## Worked example: mean nearest-neighbour distance, density and maximum zone-centre phonon frequency without LO shift of crystals of space group C2 that contain oxygen

For this exercise, 8 crystals of space group C2 that contain oxygen were calculated with PET-OMAD-S in UPET 0.3.1, and the table gives their mean nearest-neighbour distance, density and maximum zone-centre phonon frequency without LO shift.

| crystal | mean nearest-neighbour distance (Å) | density (g/cm³) | max. phonon at Γ, no LO shift (cm⁻¹) |
|---|---|---|---|
| Si2GeO6 | 1.639 | 3.166 | 1087.1 |
| NaV2BiO7 | 1.810 | 4.473 | 899.1 |
| Li2HfMoO6 | 1.959 | 5.296 | 744.9 |
| V2AgBiO7 | 1.807 | 5.413 | 879.9 |
| V2CuBiO7 | 1.781 | 5.523 | 820.5 |
| Pb3As2O8 | 1.890 | 7.491 | 789.5 |
| Nb2Pb3O8 | 1.983 | 7.573 | 789.6 |
| Ta2Pb3O8 | 1.995 | 9.477 | 818.5 |

In this set, no crystal has a mean nearest-neighbour distance above that of Ta2Pb3O8 (1.995 Å), and none has one below that of Si2GeO6 (1.639 Å). On the whole, a higher density goes with a larger mean nearest-neighbour distance in this table. A case that runs against it is V2CuBiO7, whose density of 5.523 g/cm³ exceeds the 4.473 g/cm³ of NaV2BiO7, while its mean nearest-neighbour distance of 1.781 Å is smaller than the value for NaV2BiO7, 1.810 Å.